### Computed maximum atomic spin moment and gap between filled and empty levels across point defects in crystals that contain lead

The table covers 9 point defects in crystals that contain lead. Each row gives maximum atomic spin moment and gap between filled and empty levels as calculated with HSE06@PBE, using GPAW. I relaxed the crystal structures beforehand with PBE, a different method from the one behind these values.

```
crystal      crystal structure                            defect  max. spin moment of an atom (μB)  gap between filled and empty levels (eV)
SiGe2PbO8                   C2                           6.25% N                             0.339                                     2.852
WMoPb2O8                   I-4        Ga-doped, cell of 24 atoms                             0.333                                     1.502
Ca3PbF8                   Cmmm         S-doped, cell of 24 atoms                             0.314                                     1.461
Li2MgPbP2O8                P-3                           12.5% N                             0.289                                     1.843
Mg2PbS3O12              P6_3/m  H interstitial, cell of 37 atoms                             0.261                                     4.647
La2PbS4                  I-42d        Sb-doped, cell of 28 atoms                             0.247                                     0.970
Al2SnPbO6                   R3                           8.33% P                             0.238                                     0.812
LiPbIO                    C2/m  I interstitial, cell of 25 atoms                             0.189                                     0.866
PbClF                   P4/nmm       F vacancy, cell of 23 atoms                             0.070                                     0.683
```

The gap between filled and empty levels ranges from 0.683 eV for the F vacancy in PbClF up to 4.647 eV for the H interstitial in Mg2PbS3O12. Crystals with a larger maximum atomic spin moment mostly have a larger gap between filled and empty levels as well, though not without exception. Compare Ga-doped WMoPb2O8 with the H interstitial in Mg2PbS3O12. The maximum atomic spin moment is 0.333 μB for Ga-doped WMoPb2O8 and 0.261 μB for the H interstitial in Mg2PbS3O12. The gap between filled and empty levels is 1.502 eV and 4.647 eV. So Ga-doped WMoPb2O8 has the larger maximum atomic spin moment and yet the smaller gap between filled and empty levels.